For 9 crystals of space group Cm, the mean nearest-neighbour distance, Young's modulus and Poisson's ratio were calculated with PET-OMat-S, using UPET. The table collects the results.

```json
[
  {"crystal": "Cd5PbS6", "mean nearest-neighbour distance (Å)": 2.59, "Young's modulus (GPa)": 33, "Poisson's ratio": 0.388},
  {"crystal": "GaAgHg2SeS3", "mean nearest-neighbour distance (Å)": 2.43, "Young's modulus (GPa)": 47, "Poisson's ratio": 0.347},
  {"crystal": "AlIn2SbAs2", "mean nearest-neighbour distance (Å)": 2.59, "Young's modulus (GPa)": 66, "Poisson's ratio": 0.274},
  {"crystal": "MgMnTeSe", "mean nearest-neighbour distance (Å)": 2.80, "Young's modulus (GPa)": 75, "Poisson's ratio": 0.272},
  {"crystal": "TaNbW2Si5", "mean nearest-neighbour distance (Å)": 2.58, "Young's modulus (GPa)": 282, "Poisson's ratio": 0.253},
  {"crystal": "YSc2Al3N6", "mean nearest-neighbour distance (Å)": 2.10, "Young's modulus (GPa)": 255, "Poisson's ratio": 0.246},
  {"crystal": "Si10GePb", "mean nearest-neighbour distance (Å)": 2.40, "Young's modulus (GPa)": 119, "Poisson's ratio": 0.237},
  {"crystal": "Si8Ge3Sn", "mean nearest-neighbour distance (Å)": 2.40, "Young's modulus (GPa)": 121, "Poisson's ratio": 0.226},
  {"crystal": "SiGe5C4", "mean nearest-neighbour distance (Å)": 2.02, "Young's modulus (GPa)": 259, "Poisson's ratio": 0.190}
]
```

Crystals with a higher Poisson's ratio mostly have a lower Young's modulus. TaNbW2Si5 and Si8Ge3Sn go against the tendency. With 0.253 against 0.226, the Poisson's ratio of TaNbW2Si5 is higher, while its Young's modulus, 282 GPa, is higher than that of Si8Ge3Sn, 121 GPa.